# Results for crystals that contain strontium: formation energy and band gap

Calculations with PBE in GPAW 26.7.0 yield the formation energy and band gap of the 10 crystals that contain strontium in the table. Only the mean atomic mass is taken directly from the formula.

```
crystal     structure  formation energy (eV/atom)  mean atomic mass (u)  band gap (eV)
SrCaCr2Bi4       P4mm                       -0.18                133.45           0.00
SrMgFeH6        F-43m                       -0.33                 19.31           1.53
Sr4Sn3          I-43d                       -0.46                100.94           0.00
SrCd2Sb2        P-3m1                       -0.52                111.19           0.00
Ba3SrPb4           Cm                       -0.60                166.05           0.00
SrCaGe           Pnma                       -0.60                 66.78           0.46
SrSbP          P4/nmm                       -0.69                 80.12           0.00
SrTiAl2O6       P-3m1                       -2.71                 28.54           0.88
Sr2MgB2O6        C2/m                       -2.79                 28.83           4.63
BaSrHf2O6    P4_2/mcm                       -3.30                 67.79           3.81
```

Where the mean atomic mass is higher, the band gap is mostly smaller. The tendency does not hold for Sr2MgB2O6 and SrMgFeH6: the mean atomic mass of Sr2MgB2O6 is higher (28.83 u against 19.31 u), but its band gap, 4.63 eV, is larger than that of SrMgFeH6, 1.53 eV. Nearly equal in mean atomic mass (66.78 u and 67.79 u), SrCaGe and BaSrHf2O6 differ clearly in band gap (0.46 eV and 3.81 eV).

Some of these crystals exist only on paper, and calculations of this kind cannot show whether all of them can be made.